We ran PBEsol calculations in Quantum ESPRESSO for 17 crystals that contain nitrogen, and the table shows the resulting effective electron mass, effective hole mass and band gap. Before these calculations, the crystal structures had been relaxed with PBE. Keep in mind that the mean atomic mass comes from the chemical formula, not from the calculations. Keep in mind that PBEsol tends to give band gaps below the measured values.

| crystal | electron mass (mₑ) | mean atomic mass (u) | hole mass (mₑ) | band gap (eV) |
|---|---|---|---|---|
| Si2GeN4 (Pm) | 0.41 | 26.4 | 1.147 | 3.47 |
| BN (wurtzite) | 0.41 | 12.4 | 0.693 | 4.98 |
| B2PN (P3m1) | 0.41 | 16.7 | 0.322 | 0.30 |
| B4PN3 (P-43m) | 0.35 | 14.5 | 0.418 | 1.59 |
| Sc2Al3GaN6 (P-1) | 0.32 | 27.1 | 0.367 | 1.33 |
| YAlN2 (R-3m) | 0.31 | 36.0 | 0.434 | 0.63 |
| Al2GaBN4 (P3m1) | 0.31 | 23.8 | 0.750 | 3.33 |
| ScAl2GaN4 (Cm) | 0.28 | 28.1 | 1.686 | 2.85 |
| Al5GaN6 (R3) | 0.28 | 24.1 | 0.671 | 3.51 |
| Sc2AlInN4 (P3m1) | 0.25 | 36.0 | 0.598 | 1.61 |
| YAl2InN4 (P3m1) | 0.21 | 39.2 | 0.648 | 1.35 |
| Al2GaInN4 (P3m1) | 0.18 | 36.8 | 0.625 | 1.11 |
| Al3GaIn2N6 (P3m1) | 0.16 | 38.7 | 0.639 | 1.00 |
| GaInBN3 (P3m1) | 0.16 | 39.6 | 0.387 | 0.74 |
| GaN (wurtzite) | 0.15 | 41.9 | 0.422 | 1.67 |
| InBN2 (R3m) | 0.15 | 38.4 | 0.297 | 0.75 |
| SrMgZnN2 (P2/c) | 0.14 | 41.1 | 0.351 | 1.01 |

Of all entries, InBN2 has the smallest effective hole mass and ScAl2GaN4 the largest, at 0.297 mₑ and 1.686 mₑ respectively. Looking at band gap and effective hole mass side by side, most crystals with a larger band gap also show a larger effective hole mass. One exception is B4PN3. Its band gap is larger than that of Al3GaIn2N6 (1.59 eV against 1.00 eV), yet its effective hole mass is smaller (0.418 mₑ against 0.639 mₑ).